The 7 crystals that contain nitrogen in the table below are compared by their formation energy, minimum direct gap and shear modulus, which were computed with ABINIT at the PBE level. While the other values come from the calculations, the mean atomic mass is fixed by the formula of each crystal.

```
crystal      structure  formation energy (eV/atom)  mean atomic mass (u)  minimum direct gap (eV)  shear modulus (GPa)
AlN           wurtzite                      -1.414                  20.5                      4.1               120.97
AlN        zinc blende                      -1.385                  20.5                      4.0               121.23
YSc2InN4          P2/m                      -1.268                  43.7                      0.8               115.56
Al5GaN6           P31m                      -1.254                  24.1                      3.6               118.43
ScAl2GaN4           Pm                      -1.170                  28.1                      3.3                82.00
YScInN3           P3m1                      -1.071                  48.5                      2.1                94.72
MgGeN2            P3m1                      -0.381                  31.2                      0.2                69.72
```

At 121.23 GPa, the shear modulus of AlN (zinc blende) is the highest in the table, whereas MgGeN2 has the lowest shear modulus, with 69.72 GPa. In most cases, the crystals with a higher formation energy are the ones whose shear modulus is lower, so the two properties tend to change in opposite directions. Not all crystals fit this pattern, as the case of AlN (zinc blende) and AlN (wurtzite) shows: the formation energy of AlN (zinc blende) is higher (-1.385 eV/atom against -1.414 eV/atom), while its shear modulus is higher (121.23 GPa against 120.97 GPa).